Calculations with PBEsol in VASP 6.6.1 provided the distance to the site's neighbours and density of states near the Fermi level of the 8 point defects in crystals that contain barium in the table.

| crystal | crystal structure | defect | mean distance to neighbours (Å) | DOS within 0.4 eV of the Fermi level (states/eV per atom) |
|---|---|---|---|---|
| BaMg2 | P6_3/mmc | Ca-doped, cell of 36 atoms | 3.7954 | 0.8 |
| BaPd2As2 | P4/mmm | 25% K | 3.4557 | 0.6 |
| BaHfGe2Cl | Cc | 25% Sn | 2.8375 | 0.4 |
| BaAg5 | P6/mmm | 6.67% Zn, −0.8% biaxial strain in the (0001) plane | 2.7612 | 0.4 |
| Ba3SrSi8 | C2/m | In-doped, cell of 36 atoms | 2.5663 | 0.4 |
| BaNiS2 | P4/nmm | 12.5% Fe | 2.2663 | 0.5 |
| BaBiO3 | C2/m | 16.7% N | 2.1199 | 0.2 |
| BaSrNb2O6 | P4/mmm | 8.33% N | 1.9800 | 0.2 |

Crystals with a larger distance to the site's neighbours tend to have a higher density of states near the Fermi level, although not without exception. One deviation concerns BaHfGe2Cl with 25% Sn and BaNiS2 with 12.5% Fe: with 2.8375 Å against 2.2663 Å, BaHfGe2Cl with 25% Sn has the larger distance to the site's neighbours, yet its density of states near the Fermi level, 0.4 states/eV per atom, is lower than the 0.5 states/eV per atom of BaNiS2 with 12.5% Fe.